Calculated values of the gap between filled and empty levels and substitution energy for 7 beryllium-doped crystals are collected in the table. The calculations used HSE06 in the unnamed plane-wave code.

| crystal | crystal structure | defect | gap between filled and empty levels (eV) | substitution energy (eV) |
|---|---|---|---|---|
| Mg2CdSeS2 | Cmc2_1 | Be-doped, cell of 36 atoms | 3.35 | 1.3 |
| ZnTe | zinc blende | Be-doped, cell of 32 atoms | 2.28 | 0.4 |
| ZnS | P6_3mc | Be-doped, cell of 32 atoms | 3.45 | −0.2 |
| MgO2 | Pa-3 | Be-doped, cell of 48 atoms | 6.52 | 1.7 |
| SiO2 | P3_221 | Be-doped, cell of 27 atoms | 2.25 | 6.9 |
| LiO | P6_3/mmc | Be-doped, cell of 32 atoms | 2.47 | −1.1 |
| SnS | Pnma | Be-doped, cell of 32 atoms | 1.42 | −0.6 |

The substitution energy ranges from −1.1 eV for Be-doped LiO to 6.9 eV for Be-doped SiO2. For these crystals, the gap between filled and empty levels does not follow the substitution energy in any clear way. The 3 crystals that contain oxygen have a mean substitution energy of 2.5 eV. For the others, the mean is 0.2 eV. Defect energies in this section assume neutral defects and atoms exchanged with the pure elements.